Calculated elastic constant C11, maximum zone-centre phonon frequency without LO shift, lattice parameter a and elastic constant C12 of crystals with the cubic perovskite structure

For 8 crystals with the cubic perovskite structure, the elastic constant C11, maximum zone-centre phonon frequency without LO shift, lattice parameter a and elastic constant C12 were calculated with PET-MAD-S 1.6, using UPET 0.3.1. The results are given in the following table.

| crystal | C11 (GPa) | max. phonon at Γ, no LO shift (cm⁻¹) | a (Å) | C12 (GPa) |
|---|---|---|---|---|
| PbTiO3 | 295 | 478.8 | 3.934 | 117 |
| NaMoC3 | 402 | 488.5 | 4.066 | 11 |
| SnPbO3 | 300 | 678.7 | 4.080 | 99 |
| HfPbO3 | 338 | 573.2 | 4.129 | 97 |
| PbZrO3 | 325 | 550.7 | 4.157 | 91 |
| KBaF3 | 144 | 484.3 | 4.657 | 0 |
| TlHgCl3 | 60 | 244.1 | 5.251 | 24 |
| TlPbI3 | 42 | 93.1 | 6.262 | 5 |

The maximum zone-centre phonon frequency without LO shift was highest for SnPbO3, at 678.7 cm⁻¹, and lowest for TlPbI3, at 93.1 cm⁻¹. On the whole, the maximum zone-centre phonon frequency without LO shift increased with the elastic constant C11, so that crystals with a higher elastic constant C11 mostly had a higher maximum zone-centre phonon frequency without LO shift. This did not hold for NaMoC3 and SnPbO3. The elastic constant C11 of NaMoC3, 402 GPa, exceeded that of SnPbO3, 300 GPa, but the maximum zone-centre phonon frequency without LO shift of NaMoC3 was lower, at 488.5 cm⁻¹ against 678.7 cm⁻¹. Separating the 4 crystals that contain oxygen from the others gave a mean maximum zone-centre phonon frequency without LO shift of 570.4 cm⁻¹ for the former and 327.5 cm⁻¹ for the latter.